Here we have 9 point defects in crystals that contain gallium, and for each one the table lists the defect formation energy, gap between filled and empty levels and maximum atomic spin moment, all calculated with r2SCAN in VASP.

```
crystal	crystal structure	defect	defect formation energy (eV)	gap between filled and empty levels (eV)	max. spin moment of an atom (μB)
Sc3Al4GaN8	Cm	Al vacancy (site 1 of 4), cell of 31 atoms	8.8	0.7	0.30
Ga5InN6	Cm	Ga vacancy (site 2 of 5), cell of 23 atoms	7.4	0.1	0.56
Ga3InN4	P6_3mc	Ga interstitial, cell of 49 atoms	7.1	0.0	0.17
YAlGa4N6	Cm	Ga vacancy (site 2 of 2), cell of 35 atoms	7.4	0.8	0.54
Al2GaInN4	Cm	Ga vacancy (site 2 of 2), cell of 31 atoms	7.2	0.1	0.50
AlGa2In3N6	Cm	Ga vacancy (site 2 of 2), cell of 35 atoms	7.2	0.2	0.51
MgGa2O4	Imma	Ga vacancy (4-fold site), cell of 27 atoms	10.3	0.0	0.65
GaAl3N4	P3m1	Al vacancy (site 3 of 3), cell of 31 atoms	9.2	0.8	0.56
Ga4InN5	I-4	Ga interstitial, cell of 31 atoms	7.3	0.2	0.14
```

- Most of the time, the crystal with the larger maximum atomic spin moment is also the one with the higher defect formation energy.
- Not every pair fits. With 0.51 μB, the Ga vacancy in AlGa2In3N6 has a larger maximum atomic spin moment than the Al vacancy in Sc3Al4GaN8 (0.30 μB), and still its defect formation energy of 7.2 eV is lower than that of the Al vacancy in Sc3Al4GaN8, 8.8 eV.
- Of all the crystals here, the Ga vacancy in MgGa2O4 gives the largest maximum atomic spin moment, 0.65 μB, and the Ga interstitial in Ga4InN5 the smallest maximum atomic spin moment, 0.14 μB.

Here we treat the defects as neutral, and the energies assume atoms are exchanged with the pure elements.